### Calculated density of states near the Fermi level, distance to the site's neighbours and change in volume per atom of point defects in crystals that contain hafnium

The table lists density of states near the Fermi level, distance to the site's neighbours and change in volume per atom for 14 point defects in crystals that contain hafnium, calculated with PBEsol in Quantum ESPRESSO.

```
crystal   crystal structure                                                defect  DOS within 0.4 eV of the Fermi level (states/eV per atom)  mean distance to neighbours (Å)  change in volume (%)
ZrHf2CN2               I4mm                                                25% Ti                                                      0.282                             2.24                 -2.44
Zr2Hf3C5               R-3m                                                 20% N                                                      0.166                             2.32                 -1.32
HfTaC2                 R-3m                                                 25% W                                                      0.282                             2.21                 -1.03
Hf2Al4C5               R-3m                             N-doped, cell of 33 atoms                                                      0.089                             2.05                 -0.86
HfTiNbC3               P3m1                                               16.7% N                                                      0.272                             2.26                 -0.81
Hf3TaC4              P4/mmm                            Mo-doped, cell of 32 atoms                                                      0.238                             2.26                 -0.43
HfWN2                   P-6                                              11.1% Mo                                                      0.156                             2.01                 -0.08
Zr5HfN6                Pmmm                             O-doped, cell of 24 atoms                                                      0.321                             2.34                  0.08
Hf                     Cmcm  12.5% Zr, +0.75% biaxial strain in the (10-10) plane                                                      0.915                             3.14                  0.17
ZrHfN2                P-6m2                            Na-doped, cell of 36 atoms                                                      0.255                             2.35                  0.30
Hf2CN                  R-3m      25% Zr, −0.5% biaxial strain in the (0001) plane                                                      0.242                             2.32                  0.61
Zr2HfCN2              P-3m1                             S-doped, cell of 24 atoms                                                      0.295                             2.45                  2.89
HfTi2N3               P-3m1                                              16.7% Se                                                      0.428                             2.69                 11.18
HfGe2                  Cmcm                                                25% Bi                                                      0.463                             2.98                 14.34
```

The change in volume per atom ranges from -2.44 % for ZrHf2CN2 with 25% Ti to 14.34 % for HfGe2 with 25% Bi. Change in volume per atom and distance to the site's neighbours tend to move together here. Crystals with a larger change in volume per atom mostly show a larger distance to the site's neighbours. The tendency does not hold for HfWN2 with 11.1% Mo compared with Zr2Hf3C5 with 20% N. With change in volume per atom values of -0.08 % and -1.32 %, their distances to the site's neighbours are 2.01 Å and 2.32 Å, so the distance to the site's neighbours of HfWN2 with 11.1% Mo is smaller. Averaged over the 8 entries that contain carbon, the change in volume per atom is -0.42 %, compared with 4.33 % for the rest.